# Screening of films with (001) faces that contain nitrogen: density of states near the Fermi level, surface energy and work function

For each of 6 films with (001) faces that contain nitrogen, the density of states near the Fermi level, surface energy and work function given in the table were obtained from PBEsol calculations carried out with SIESTA 5.4.2.

| crystal | crystal structure | film | DOS within 0.2 eV of the Fermi level (states/eV per atom) | surface energy (J/m²) | work function (eV) |
|---|---|---|---|---|---|
| ZrN(001) | rock salt | 4.6 Å | 0.357 | 1.8 | 1.868 |
| HfN(001) | rock salt | 18.0 Å | 0.282 | 1.8 | 2.065 |
| TiN(001) | rock salt | 6.3 Å | 0.389 | 1.6 | 2.885 |
| Hf3C2N(001) | I4/mmm | 13.7 Å | 0.159 | 2.1 | 3.092 |
| Ti4VCN4(001) | Immm | 14.9 Å | 0.389 | 3.1 | 3.160 |
| Hf2TiN3(001) | Immm | 4.7 Å | 0.724 | 3.3 | 3.187 |

The highest surface energy in the table belongs to Hf2TiN3(001), with 3.3 J/m². At the other end of the range lies TiN(001), with 1.6 J/m². In the majority of cases, the crystals of higher surface energy are also those of larger work function. One departure from the trend concerns ZrN(001) and TiN(001). With 1.8 J/m² against 1.6 J/m², ZrN(001) has the higher surface energy, but its work function (1.868 eV) is smaller than that of TiN(001) (2.885 eV). Crystals that contain titanium, 3 in number, show a mean surface energy of 2.7 J/m², while the others show 1.9 J/m².